Results for crystals that contain gallium: density and band gap

For 8 crystals that contain gallium, density and band gap were calculated with r2SCAN in the unnamed plane-wave code. The table sums up what came out. The average atomic mass needs no calculation of this kind, since the formula fixes it.

```
crystal	structure	density (g/cm³)	mean atomic mass (u)	band gap (eV)
GaSi	Fd-3m	4.72	49	0.0
GaP	I-4m2	4.13	50	1.6
GaN	P4/mmm	7.07	42	0.0
GaGe2	P6/mmm	5.48	72	0.0
Ga3InAs4	I-42m	5.37	78	0.6
GaAl3N4	Pmm2	4.03	26	3.8
Ga2SbP	P-4m2	4.99	73	0.6
Ga4SbP3	P-4m2	4.62	62	1.1
```

Of all the crystals listed, GaN has the highest density (7.07 g/cm³) and GaAl3N4 the lowest (4.03 g/cm³). Sorting by density mostly sorts by band gap in reverse: crystals with a higher density generally show a smaller band gap. Ga3InAs4 goes against this: its density is higher than that of GaSi (5.37 g/cm³ against 4.72 g/cm³), yet its band gap is larger (0.6 eV against 0.0 eV).